# Films that contain silicon: electron affinity, ionisation energy, surface energy and minimum direct gap

What follows is a table of electron affinity, ionisation energy, surface energy and minimum direct gap for 11 films that contain silicon, computed with PBEsol in SIESTA.

\begin{tabular}{lrrrrrr}
\hline
crystal & crystal structure & film & electron affinity (eV) & ionisation energy (eV) & surface energy (J/m²) & minimum direct gap (eV) \\
\hline
Ba2Si(111) & antifluorite & 4.6 Å & 0.303 & 0.87 & 0.47 & 1.07 \\
SrAl2Si2(11-20) & P-3m1 & 8.4 Å & 3.077 & 3.42 & 0.95 & 0.77 \\
Y3Si2I(11-20) & P-3m1 & 4.1 Å & 3.076 & 3.45 & 1.14 & 0.47 \\
Si2GeSnC2(11-20) & P3m1 & 3.5 Å & 4.090 & 4.65 & 0.90 & 0.91 \\
Si3Ge3SnC(010) & Cm & 3.8 Å & 4.213 & 4.87 & 0.92 & 0.80 \\
Si3Ge2C(100) & Imm2 & 3.6 Å & 4.177 & 4.96 & 0.99 & 1.32 \\
Si3C(11-20) & R3m & 3.4 Å & 4.369 & 4.98 & 0.98 & 0.89 \\
Ge2SiN4(010) & P2\_1/m & 4.5 Å & 5.424 & 5.92 & 2.45 & 0.53 \\
ZrSiO4(001) & I4\_1/a & 7.8 Å & 3.307 & 7.39 & 1.23 & 4.16 \\
SiGeO4(100) & P-42\_1m & 8.6 Å & 5.413 & 8.26 & 1.25 & 2.84 \\
SiO2(0001) & P3\_221 & 9.1 Å & 4.669 & 8.45 & 2.44 & 3.84 \\
\hline
\end{tabular}

On the whole, the ionisation energy goes up with the surface energy: where the surface energy is higher, the ionisation energy is mostly higher too. An example that does not fit is SrAl2Si2(11-20), whose surface energy of 0.95 J/m² is higher than the 0.90 J/m² of Si2GeSnC2(11-20), while its ionisation energy, at 3.42 eV, is lower than the 4.65 eV of Si2GeSnC2(11-20). Y3Si2I(11-20) and Si3Ge3SnC(010) go against the trend as well. The surface energy of Y3Si2I(11-20) is higher (1.14 J/m² compared with 0.92 J/m²), but its ionisation energy (3.45 eV) is lower than that of Si3Ge3SnC(010) (4.87 eV). Of the crystals in the table, Ge2SiN4(010) has the highest surface energy (2.45 J/m²) and Ba2Si(111) the lowest surface energy (0.47 J/m²). Among the 3 crystals that contain oxygen, the surface energy averages 1.64 J/m², while the other crystals average 1.10 J/m².